# Mean nearest-neighbour distance and electron affinity in films that contain magnesium

For 10 films that contain magnesium, the mean nearest-neighbour distance and electron affinity given below were obtained from PBEsol calculations performed in VASP.

| crystal | crystal structure | film | mean nearest-neighbour distance (Å) | electron affinity (eV) |
|---|---|---|---|---|
| K2MgCl4(100) | I4/mmm | 12.3 Å | 2.633 | 1.80 |
| Mg4TeSe3(010) | Cm | 10.8 Å | 2.558 | 3.50 |
| Na2MgCl4(100) | Pbam | 6.9 Å | 2.527 | 2.82 |
| Mg5TeS4(11-20) | R-3m | 7.5 Å | 2.484 | 3.59 |
| MgCdSeS(11-20) | P3m1 | 6.3 Å | 2.454 | 3.75 |
| MgZn3CdSe5(11-20) | R3m | 6.1 Å | 2.430 | 3.75 |
| MgZn2S3(11-20) | P3m1 | 5.8 Å | 2.289 | 3.37 |
| MgSnN2(11-20) | P3m1 | 6.8 Å | 2.010 | 4.74 |
| MgZn2CdO4(010) | – | 11 Å, Cd at the surface | 1.979 | 4.50 |
| Mg2TiSiO6(100) | – | 10 Å, Ti at the surface | 1.823 | 3.85 |

The mean nearest-neighbour distance ranges from 1.823 Å for Mg2TiSiO6(100) to 2.633 Å for K2MgCl4(100). In most cases, the electron affinity is smaller where the mean nearest-neighbour distance is larger. Comparing Mg5TeS4(11-20) with MgZn2S3(11-20) gives a counterexample. The mean nearest-neighbour distance of Mg5TeS4(11-20) (2.484 Å) exceeds that of MgZn2S3(11-20) (2.289 Å), while the electron affinity of Mg5TeS4(11-20) (3.59 eV) is larger than that of MgZn2S3(11-20) (3.37 eV).